**Exercise: ionisation energy, electron affinity, band gap and mean nearest-neighbour distance across films that contain phosphorus**

In this exercise we work with 17 films that contain phosphorus, whose ionisation energy, electron affinity, band gap and mean nearest-neighbour distance were computed at the r2SCAN level in the unnamed plane-wave code.

| crystal | crystal structure | film | ionisation energy (eV) | electron affinity (eV) | band gap (eV) | mean nearest-neighbour distance (Å) |
|---|---|---|---|---|---|---|
| AlGa2P2N(010) | – | 12 Å, N at the surface | 5.08 | 4.918 | 0.16 | 2.136 |
| Ga3As2P(100) | I-4m2 | 6.0 Å | 5.34 | 4.822 | 0.52 | 2.395 |
| HgP4(010) | P2_1/c | 15.6 Å | 5.12 | 4.428 | 0.69 | 2.256 |
| In5Sb2P3(100) | Imm2 | 6.5 Å | 5.19 | 4.408 | 0.78 | 2.601 |
| Ag3PSe4(100) | Pmn2_1 | 15.7 Å | 5.51 | 4.275 | 1.23 | 2.368 |
| AlGaIn2P4(010) | Cm | 10.0 Å | 5.59 | 4.198 | 1.40 | 2.396 |
| Ga4SbAsP2(11-20) | R3m | 10.2 Å | 5.06 | 4.167 | 0.89 | 2.392 |
| Al2GaAs2P(11-20) | P3m1 | 7.9 Å | 5.61 | 4.105 | 1.51 | 2.382 |
| AlP(10-10) | wurtzite | 13.4 Å | 5.90 | 3.814 | 2.09 | 2.331 |
| In2SbP(110) | – | 8 Å, Sb at the surface | 4.57 | 3.666 | 0.91 | 2.587 |
| AlGa3As2P2(010) | Cm | 3.9 Å | 5.75 | 3.633 | 2.12 | 2.318 |
| GaAlP2(010) | Pmc2_1 | 6.7 Å | 5.74 | 3.611 | 2.13 | 2.302 |
| Al2GaIn2P5(11-20) | R3m | 4.0 Å | 5.96 | 3.589 | 2.37 | 2.331 |
| In4AsP3(11-20) | P3m1 | 4.2 Å | 5.74 | 3.493 | 2.25 | 2.501 |
| BaZn2P2(100) | I4/mmm | 7.9 Å | 3.92 | 3.297 | 0.63 | 2.532 |
| SrCaZn4P4(010) | C2/m | 4.0 Å | 4.43 | 2.477 | 1.95 | 2.452 |
| Ca4P2O(100) | I4/mmm | 4.5 Å | 3.16 | 1.777 | 1.38 | 2.534 |

Next, set ionisation energy against band gap. On the whole, the crystals with a higher ionisation energy are those with a larger band gap. Compare Ga3As2P(100) with Ca4P2O(100). With 5.34 eV against 3.16 eV, Ga3As2P(100) has the higher ionisation energy, and still its band gap is smaller: 0.52 eV against 1.38 eV.